### Calculated transverse speed of sound, Poisson's ratio, bulk modulus and longitudinal speed of sound: crystals that contain nitrogen

This table covers 11 crystals that contain nitrogen. For each crystal it gives transverse speed of sound, Poisson's ratio, bulk modulus and longitudinal speed of sound, as calculated with PBE+D3(BJ) in CP2K.

\begin{tabular}{lrrrr}
\hline
crystal & transverse speed of sound (km/s) & Poisson's ratio & bulk modulus (GPa) & longitudinal speed of sound (km/s) \\
\hline
AlN (NiAs type) & 6.95 & 0.1869 & 248.23 & 11.206 \\
AlN (wurtzite) & 6.14 & 0.2399 & 196.48 & 10.503 \\
AlN (zinc blende) & 6.14 & 0.2404 & 196.37 & 10.509 \\
GaAlN2 (P-4m2) & 4.87 & 0.2527 & 188.17 & 8.468 \\
GaN (zinc blende) & 4.12 & 0.2615 & 178.88 & 7.253 \\
ZnSiN2 (R3m) & 4.42 & 0.2753 & 176.40 & 7.941 \\
InAlN2 (P-4m2) & 3.80 & 0.2884 & 159.58 & 6.968 \\
InN (zinc blende) & 2.75 & 0.3244 & 126.90 & 5.386 \\
Ga4SbPN2 (I-42m) & 2.52 & 0.3349 & 94.21 & 5.064 \\
In2PN (P-4m2) & 2.49 & 0.3260 & 87.24 & 4.891 \\
Sr3BiN (Pm-3m) & 2.62 & 0.1653 & 45.24 & 4.145 \\
\hline
\end{tabular}

The bulk modulus ranges from 45.24 GPa for Sr3BiN to 248.23 GPa for AlN (NiAs type). Where the longitudinal speed of sound is higher, the bulk modulus is usually higher too. Compare AlN (zinc blende) with AlN (wurtzite). The longitudinal speed of sound of AlN (zinc blende) is higher: 10.509 km/s against 10.503 km/s. The bulk modulus of AlN (zinc blende) is lower: 196.37 GPa against 196.48 GPa. The mean bulk modulus is 197.77 GPa for crystals that contain aluminium. There are 5 of them. The remaining crystals average 118.14 GPa.